Below are band gap and effective hole mass for 10 crystals that contain mercury. These are calculated values, obtained with PW91 in SIESTA 5.4.2. The band gaps here come from PW91. They are usually smaller than measured values.

| crystal | structure | band gap (eV) | hole mass (mₑ) |
|---|---|---|---|
| CdHgS2 | Pmn2_1 | 0.4 | 0.15 |
| Cd4HgS5 | R3m | 0.7 | 0.25 |
| ZnCdHg2S4 | Pm | 0.4 | 0.17 |
| Zn4HgS5 | R3m | 0.9 | 0.48 |
| Mg2HgSeS2 | Imm2 | 1.3 | 0.89 |
| Cs2HgPdI3Cl3 | Fmm2 | 0.9 | 0.89 |
| Rb2HgF4 | I4/mmm | 2.2 | 0.90 |
| ZnHgSeSO8 | Pm | 1.6 | 2.88 |
| Mg3Hg2SeS4 | R3m | 0.5 | 0.25 |
| Cs2HgPdICl5 | I4mm | 1.0 | 0.63 |

Crystals with a larger band gap mostly have a larger effective hole mass as well. Cs2HgPdICl5 and Cs2HgPdI3Cl3 go against this tendency. Cs2HgPdICl5 has the larger band gap of the two (1.0 eV against 0.9 eV). Yet its effective hole mass is smaller: 0.63 mₑ against 0.89 mₑ. Averaged over the 3 crystals that contain cadmium, the band gap is 0.5 eV. Over the remaining crystals it is 1.2 eV.